# Volume per atom, elastic constant C12 and transverse speed of sound of crystals of space group I-4m2

11 crystals of space group I-4m2 listed. Their volume per atom, elastic constant C12 and transverse speed of sound were calculated with PET-MAD-S 1.6, run in UPET.

```
crystal     volume per atom (Å³)  C12 (GPa)  transverse speed of sound (km/s)
CaMgNF                    13.352      81.42                             4.250
AlGa4As5                  22.845      21.37                             2.853
AlGa4Sb5                  29.038      18.89                             2.294
GaIn2Sb3                  32.932      17.94                             2.060
AlGa2P3                   20.333      26.27                             3.703
AlGa2BiAs2                25.685      25.43                             2.514
W2Ge3C5                   12.334      77.13                             2.579
AlB2PN2                    9.388      28.56                             7.108
Ga5As4P                   22.281      20.85                             2.881
AlGa4P5                   20.286      25.89                             3.594
Al3Sb2As                  27.241      22.01                             2.805
```

CaMgNF has the highest elastic constant C12 in the table, 81.42 GPa. GaIn2Sb3 has the lowest, 17.94 GPa. Trend: larger volume per atom, lower elastic constant C12. It holds for most rows, not all.

One case that does not fit: CaMgNF against AlB2PN2. The volume per atom of CaMgNF is larger (13.352 Å³ against 9.388 Å³). Its elastic constant C12 is higher (81.42 GPa against 28.56 GPa). The 7 crystals that contain gallium average 22.38 GPa in elastic constant C12. The others average 52.28 GPa. Elastic constant C12 along one group of the periodic table: AlGa4P5 25.89 GPa, AlGa4As5 21.37 GPa, AlGa4Sb5 18.89 GPa. Steady fall.